Calculated outward shift of the neighbours, defect formation energy and maximum shift of a host atom of germanium vacancies

Each row gives outward shift of the neighbours, defect formation energy and maximum shift of a host atom for one of 15 germanium vacancies. The values come from PBEsol calculations in GPAW.

```
crystal	crystal structure	defect	mean outward shift of neighbours (Å)	defect formation energy (eV)	max. shift of a host atom (Å)
Ba5Ge3	P4/ncc	Ge vacancy (next to 1 Ge), cell of 31 atoms	-0.07	0.331	0.3
Ge5C	I-4m2	Ge vacancy (site 2 of 3), cell of 29 atoms	-0.39	0.337	0.5
SiGe2C	Cm	Ge vacancy (next to 4 Ge), cell of 31 atoms	-0.28	0.501	0.5
Ge6TeSe5	Cm	Ge vacancy (site 3 of 4), cell of 35 atoms	0.06	0.684	0.2
SiGe2Pb	P-4m2	Ge vacancy, cell of 31 atoms	-0.41	1.119	0.7
Ge6SnC	P3m1	Ge vacancy (site 4 of 6), cell of 31 atoms	-0.42	1.999	0.5
Si3Ge2	R3m	Ge vacancy (next to 1 Ge and 3 Si), cell of 29 atoms	-0.60	2.395	2.2
Si7Ge	R3	Ge vacancy, cell of 31 atoms	-0.46	2.665	1.2
SiGe5	I-4m2	Ge vacancy (site 3 of 3), cell of 29 atoms	-0.44	2.857	0.5
SiGe7	R3m	Ge vacancy (site 3 of 3), +1.6% biaxial strain in the (111) plane, cell of 31 atoms	-0.20	3.029	0.3
Nb2Mo2Si5Ge3	Amm2	Ge vacancy (site 3 of 3), cell of 35 atoms	-0.01	3.052	0.1
Ge4SeS7	R3m	Ge vacancy (next to 6 S), cell of 23 atoms	0.04	4.625	0.1
GeO2	P4_12_12	Ge vacancy, cell of 23 atoms	-0.41	6.481	0.7
SiGe5N8	R-3m	Ge vacancy (6-fold site), cell of 27 atoms	0.14	7.748	0.2
SiGeO4	P-42_1m	Ge vacancy, cell of 23 atoms	0.08	11.086	0.1
```

In most cases, the crystal with the larger outward shift of the neighbours has the smaller maximum shift of a host atom. An exception: the Ge vacancy in SiGe2Pb has a larger outward shift of the neighbours than the Ge vacancy in SiGe5 (-0.41 Å against -0.44 Å), yet its maximum shift of a host atom of 0.7 Å is larger than the 0.5 Å of the Ge vacancy in SiGe5. The same happens for the Ge vacancy in SiGe5N8 and the Ge vacancy in Nb2Mo2Si5Ge3. Of the two, the Ge vacancy in SiGe5N8 has the larger outward shift of the neighbours (0.14 Å vs. -0.01 Å). Its maximum shift of a host atom is still larger (0.2 Å vs. 0.1 Å). Of all crystals listed, the Ge vacancy in SiGe5N8 has the largest outward shift of the neighbours (0.14 Å) and the Ge vacancy in Si3Ge2 the smallest (-0.60 Å). Only neutral defects are considered. The reference for exchanged atoms is the pure elements.